For this exercise we take 11 crystals of four elements and tabulate their volume per atom and formation energy. Every value was calculated with PBEsol, using VASP 6.6.1.

| crystal | volume per atom (Å³) | formation energy (eV/atom) |
|---|---|---|
| ZnBe3SO3 (Pm) | 9.94 | −1.92 |
| Cu3Au3Sn5Bi (P3m1) | 20.84 | −0.12 |
| Hf4TaNb3Re4 (P2/m) | 18.01 | −0.30 |
| Li4ZnGaAg2 (R3m) | 14.80 | −0.26 |
| TiCoNi2Ge4 (Pm) | 14.03 | −0.30 |
| K6ZnCdH10 (I-42m) | 17.51 | −0.22 |
| SrNiCO2 (P4/mmm) | 11.61 | −0.60 |
| AlGa3In2Sb6 (P3m1) | 30.73 | −0.07 |
| Ti3Ta2CN4 (Cm) | 10.20 | −1.23 |
| HfTiCuP3 (Pmm2) | 14.96 | −0.79 |
| Hf4In2CN (P-3m1) | 16.78 | −0.98 |

The largest volume per atom in the table belongs to AlGa3In2Sb6, at 30.73 Å³, and the smallest to ZnBe3SO3, at 9.94 Å³. The formation energy and the volume per atom broadly rise together: the crystals with a higher formation energy are, for the most part, those with a larger volume per atom. This does not hold for every pair. Although the formation energy of TiCoNi2Ge4 (−0.30 eV/atom) is higher than that of Hf4In2CN (−0.98 eV/atom), the volume per atom of TiCoNi2Ge4 is smaller: 14.03 Å³ against 16.78 Å³.